### Calculated longitudinal speed of sound, Poisson's ratio and mean nearest-neighbour distance for crystals that contain oxygen

Below, the longitudinal speed of sound, Poisson's ratio and mean nearest-neighbour distance are listed for 6 crystals that contain oxygen. These values were obtained from calculations with PET-MAD-S 1.6 in UPET.

| crystal | longitudinal speed of sound (km/s) | Poisson's ratio | mean nearest-neighbour distance (Å) |
|---|---|---|---|
| LaO (rock salt) | 5.1 | 0.266 | 2.5747 |
| ZrW3O8 (P1) | 6.2 | 0.293 | 2.0152 |
| NbWO4 (Cmmm) | 6.9 | 0.315 | 1.9871 |
| TiNbRu2O8 (P2/m) | 7.4 | 0.330 | 1.9702 |
| HfWO4 (P2_1/c) | 6.1 | 0.355 | 2.0008 |
| ZnCdW2O8 (P2) | 4.8 | 0.374 | 1.8829 |

The Poisson's ratio is highest for ZnCdW2O8 (0.374) and lowest for LaO (0.266). Where the mean nearest-neighbour distance is larger, the Poisson's ratio is mostly lower.

This does not hold for HfWO4 and NbWO4. The mean nearest-neighbour distance of HfWO4 is larger (2.0008 Å against 1.9871 Å), but its Poisson's ratio is higher, at 0.355 against 0.315. The mean nearest-neighbour distance is almost equal for ZrW3O8 (2.0152 Å) and HfWO4 (2.0008 Å), whereas the Poisson's ratio differs clearly, at 0.293 against 0.355.